I ran PBEsol calculations in VASP on 9 crystals that contain tin, and the table below collects their density of states near the Fermi level, mean nearest-neighbour distance and density.

| crystal | structure | DOS within 0.2 eV of the Fermi level (states/eV per atom) | mean nearest-neighbour distance (Å) | density (g/cm³) |
|---|---|---|---|---|
| CuSnO2 | I4mm | 0.55 | 2.040 | 5.79 |
| Ni4SiSn | P-6m2 | 0.57 | 2.371 | 8.73 |
| In3Ni3Sn2 | Pm | 0.43 | 2.598 | 8.51 |
| HfSnSe4 | Cmmm | 0.18 | 2.635 | 6.46 |
| NiCuAgSn | Pmmm | 0.44 | 2.653 | 9.87 |
| RuSn2 | I4/mcm | 0.66 | 2.776 | 9.74 |
| CdSnSeS | P4/mmm | 0.19 | 2.802 | 6.17 |
| TaSn | P6_3mc | 0.98 | 2.815 | 10.53 |
| Hf4Sn3 | P6/mmm | 0.57 | 2.837 | 11.84 |

Where the mean nearest-neighbour distance is larger, the density is usually higher too. Compare CdSnSeS with Ni4SiSn: CdSnSeS has the larger mean nearest-neighbour distance (2.802 Å versus 2.371 Å), but a density (6.17 g/cm³) that is lower than that of Ni4SiSn (8.73 g/cm³). CdSnSeS and TaSn have nearly the same mean nearest-neighbour distance (2.802 Å and 2.815 Å), but clearly different densities: 6.17 g/cm³ and 10.53 g/cm³.